**The volume per atom and isotopically pure lattice thermal conductivity at 300 K of crystals that contain nickel**

For 8 crystals that contain nickel, we calculated the volume per atom and isotopically pure lattice thermal conductivity at 300 K with PET-OMat-S in UPET 0.3.1, and the results are listed in the table.

```
crystal  volume per atom (Å³)  lattice thermal conductivity at 300 K, single isotopes (W/(m K))
HfNiSi                   16.0                                                                32
TiNiGe                   15.1                                                                21
HfNiSn                   18.9                                                                17
TiNiSn                   17.5                                                                15
ScNiSb                   18.9                                                                13
LuNiSb                   20.4                                                                11
ScNiBi                   20.3                                                                10
YNiBi                    22.8                                                                 7
```

A larger volume per atom usually goes with a lower isotopically pure lattice thermal conductivity at 300 K in this table. This is a tendency, and it has exceptions. A counterexample is HfNiSi, which has a larger volume per atom than TiNiGe (16.0 Å³ against 15.1 Å³) and still an isotopically pure lattice thermal conductivity at 300 K that is higher (32 W/(m K) against 21 W/(m K)). The highest isotopically pure lattice thermal conductivity at 300 K in the table belongs to HfNiSi, at 32 W/(m K), and the lowest to YNiBi, at 7 W/(m K).